The table below lists basal-plane product of resistivity and mean free path, lattice parameter c, density of states near the Fermi level and phonon-limited resistivity at 300 K for 11 crystals of space group P4/nmm that contain ruthenium. All values were calculated with PBEsol in the unnamed plane-wave code.

| crystal | basal-plane product of resistivity and mean free path (×10⁻¹⁶ Ω m²) | c (Å) | DOS within 0.2 eV of the Fermi level (states/eV per atom) | resistivity from phonons at 300 K (μΩ cm) |
|---|---|---|---|---|
| LaRuC | 13.0 | 8.20 | 0.941 | 70.52 |
| LaGaRu | 28.6 | 6.72 | 0.467 | 52.76 |
| LaRuSi | 17.1 | 7.04 | 0.724 | 44.11 |
| TiRuGe | 19.2 | 6.07 | 0.447 | 35.47 |
| TaRuGe | 11.1 | 6.31 | 0.610 | 34.91 |
| RuSiGe | 26.1 | 5.37 | 0.281 | 29.98 |
| NiRu | 4.0 | 7.06 | 1.289 | 9.73 |
| PdRu | 4.2 | 7.70 | 1.014 | 8.93 |
| PtRu | 4.5 | 7.78 | 0.855 | 8.71 |
| RhRu | 3.7 | 7.56 | 1.039 | 7.99 |
| IrRu | 3.9 | 7.60 | 0.870 | 7.27 |

Crystals with a larger basal-plane product of resistivity and mean free path mostly have a higher phonon-limited resistivity at 300 K as well. It is a tendency, not a strict rule. Against this, RuSiGe has a larger basal-plane product of resistivity and mean free path than LaRuC (26.1 ×10⁻¹⁶ Ω m² against 13.0 ×10⁻¹⁶ Ω m²). Its phonon-limited resistivity at 300 K, 29.98 μΩ cm, is lower than that of LaRuC, 70.52 μΩ cm. A further case is PtRu next to NiRu. The basal-plane product of resistivity and mean free path is 4.5 ×10⁻¹⁶ Ω m² for PtRu and 4.0 ×10⁻¹⁶ Ω m² for NiRu, which makes it larger for PtRu. The phonon-limited resistivity at 300 K of PtRu, at 8.71 μΩ cm, is still lower than that of NiRu, at 9.73 μΩ cm. The phonon-limited resistivity at 300 K of LaRuC is the highest here, 70.52 μΩ cm. The phonon-limited resistivity at 300 K of IrRu is the lowest, 7.27 μΩ cm.